**Crystals with the cubic Laves structure compared by lattice parameter a and density**

Using GPAW with WC, we obtained the lattice parameter a and density of 8 crystals with the cubic Laves structure, listed in the table below. The mean atomic mass listed here is derived from the formula rather than calculated.

```
crystal,a (Å),density (g/cm³),mean atomic mass (u)
SrIr2,7.661,13.95,157.35
RbBi2,9.542,7.70,167.81
ZrMo2,7.542,8.77,94.37
CsBi2,9.644,8.16,183.62
YPt2,7.612,14.43,159.69
ZrCr2,7.060,7.37,65.07
CaIr2,7.502,13.36,141.51
YIr2,7.504,14.88,157.78
```

The lattice parameter a is largest for CsBi2 at 9.644 Å and smallest for ZrCr2 at 7.060 Å. In most pairs of crystals, the one with the larger lattice parameter a also has the higher mean atomic mass.

Compare SrIr2 and YPt2: the lattice parameter a is 7.661 Å for SrIr2 and 7.612 Å for YPt2, while the mean atomic mass is 157.35 u and 159.69 u. Against the tendency, the mean atomic mass of SrIr2 is lower. ZrMo2 and YIr2 nearly match in lattice parameter a (7.542 Å and 7.504 Å). In mean atomic mass they are clearly apart, with 94.37 u for ZrMo2 and 157.78 u for YIr2.